Crystals of space group Amm2: shear modulus, Debye temperature and formation energy

I calculated the shear modulus, Debye temperature and formation energy of 9 crystals of space group Amm2 with PET-MAD-S 1.6, using UPET 0.3.1, and put the results in the table below.

| crystal | shear modulus (GPa) | elastic Debye temperature (K) | formation energy (eV/atom) |
|---|---|---|---|
| TiNbSi4 | 94 | 593.41 | -0.5078 |
| AlGaW2B2 | 155 | 533.29 | -0.2593 |
| PtWMo2 | 90 | 325.40 | -0.0181 |
| Al2GaInSb4 | 24 | 234.90 | -0.2331 |
| AlGa3Sb2P2 | 37 | 321.88 | -0.3292 |
| Cs4Au4I3Br9 | 5 | 99.01 | -1.1198 |
| GaIn3Sb3N | 22 | 213.78 | -0.0295 |
| ZrTiGe2 | 39 | 308.25 | -0.5290 |
| Si22SnC | 58 | 571.89 | 0.0836 |

The shear modulus and the Debye temperature follow each other fairly well: a higher shear modulus mostly means a higher Debye temperature, with some exceptions. One case that doesn't fit is AlGaW2B2 compared with TiNbSi4. The shear modulus of AlGaW2B2 is 155 GPa and that of TiNbSi4 is 94 GPa, but the Debye temperature of AlGaW2B2 (533.29 K) is lower than the 593.41 K of TiNbSi4. The 3 crystals that contain antimony have a mean Debye temperature of 256.85 K, the others one of 405.21 K.